**Survey of elastic constant C33, electronic permittivity, minimum direct gap and maximum zone-centre phonon frequency without LO shift across crystals of four elements**

Calculations with PBE in VASP 6.6.1 give the elastic constant C33, electronic permittivity, minimum direct gap and maximum zone-centre phonon frequency without LO shift of 18 crystals of four elements. The table collects the results.

```
crystal      structure  C33 (GPa)  electronic relative permittivity  minimum direct gap (eV)  max. phonon at Γ, no LO shift (cm⁻¹)
Cs2Rb2BrCl3       P4mm      34.20                             2.722                      4.6                                128.88
Ca6SbPCl6       P4/mmm      81.82                             4.464                      1.8                                306.52
BaZnNF          P4/nmm     140.86                             5.721                      1.6                                400.53
Al2GaAs2P        I-4m2     107.66                            10.289                      1.3                                404.61
Al2CuAgS4          I-4      95.71                             6.258                      1.6                                431.20
MgZnSn2O6           R3     205.98                             4.348                      2.0                                590.40
LaGa2BiO6           R3     184.91                             5.645                      3.2                                645.76
YAl2InN4         P-42m     209.46                             6.329                      1.8                                645.96
AlBSbP             R3m     197.97                            10.638                      1.4                                659.48
LaLuSO2           P3m1      31.55                             4.169                      2.8                                673.07
Mg2TiGeO6           R3     268.28                             4.306                      3.2                                678.63
AlCuNCl           P3m1     201.56                             5.658                      2.0                                679.18
AlGaCu2O4        P-3m1     486.11                             5.643                      1.9                                746.57
NaTi2BiO6         P4mm      47.50                             5.197                      2.4                                768.66
Ba2CaWO6          I4/m     215.50                             4.472                      2.9                                788.38
SrHfAl2O6       P4/mmm     350.18                             4.892                      2.7                                834.10
HfAl2CdO6        P-3m1     293.41                             4.289                      1.8                                915.13
AlGaB2N4          P3m1     637.94                             5.189                      3.7                               1167.46
```

- Of all entries, AlGaB2N4 has the highest elastic constant C33 (637.94 GPa). At the other end stands LaLuSO2, with 31.55 GPa.
- A trend is visible. Crystals with a higher maximum zone-centre phonon frequency without LO shift mostly show a higher elastic constant C33.
- NaTi2BiO6 is an exception. Its maximum zone-centre phonon frequency without LO shift is higher than that of MgZnSn2O6 (768.66 cm⁻¹ against 590.40 cm⁻¹). Yet its elastic constant C33, 47.50 GPa, is lower than that of MgZnSn2O6, 205.98 GPa.
- The mean elastic constant C33 is 354.16 GPa among the 4 crystals that contain gallium. It is 169.57 GPa among all other entries.